**Distance to the site's neighbours and change in volume per atom of point defects in crystals that contain titanium**

Let me start with what is in the table: 7 point defects in crystals that contain titanium and their distance to the site's neighbours and change in volume per atom, each value from a UPET calculation with PET-MAD-S 1.6.

```
crystal   crystal structure                                                               defect  mean distance to neighbours (Å)  change in volume (%)
ZrTiSi2              Pmc2_1                                                             12.5% Hf                           2.7144                 −0.32
HfTiSiGe                 Pm                                                             12.5% As                           2.7383                  0.15
Ti3IrSi4                 Pm                                                             6.25% Ge                           2.6325                  0.82
TiMo2                  Fmmm                                                             12.5% Zr                           2.8057                  1.31
ZrTi3Si8               Amm2                                                             12.5% Ge                           2.5473                  1.55
TiN                  I4/mmm  S-doped, +0.75% biaxial strain in the (001) plane, cell of 32 atoms                           2.3095                  1.57
TiSi                   Cmmm                                                             12.5% Zr                           2.8414                  3.19
```

There is no obvious connection in this table between the change in volume per atom of a crystal and its distance to the site's neighbours. If we look down the distance to the site's neighbours column, TiSi with 12.5% Zr has the largest distance to the site's neighbours, 2.8414 Å, while S-doped TiN has the smallest distance to the site's neighbours, 2.3095 Å.